## Calculated band gap and effective hole mass for crystals of space group P3m1

Calculations with PBE in GPAW provide the band gap and effective hole mass of the 7 crystals of space group P3m1 compiled below. Before these calculations, all structures were relaxed with PBEsol. It should be kept in mind that such calculations do not show whether every crystal listed can be made. Some have so far been described only on paper.

| crystal | band gap (eV) | hole mass (mₑ) |
|---|---|---|
| LiCrPBr | 0.51 | 1.2 |
| MgZn2TeS2 | 0.57 | 0.3 |
| ZnCd2HgS4 | 0.67 | 0.3 |
| AlGa2As2P | 1.05 | 0.2 |
| MgZn2Se3 | 1.55 | 0.3 |
| Mg3ZnSe4 | 1.99 | 0.4 |
| Al2GaBN4 | 3.52 | 0.7 |

Al2GaBN4 has the largest band gap in the table (3.52 eV), and LiCrPBr the smallest band gap (0.51 eV). Sorting the crystals by band gap does not produce any clear ordering in effective hole mass.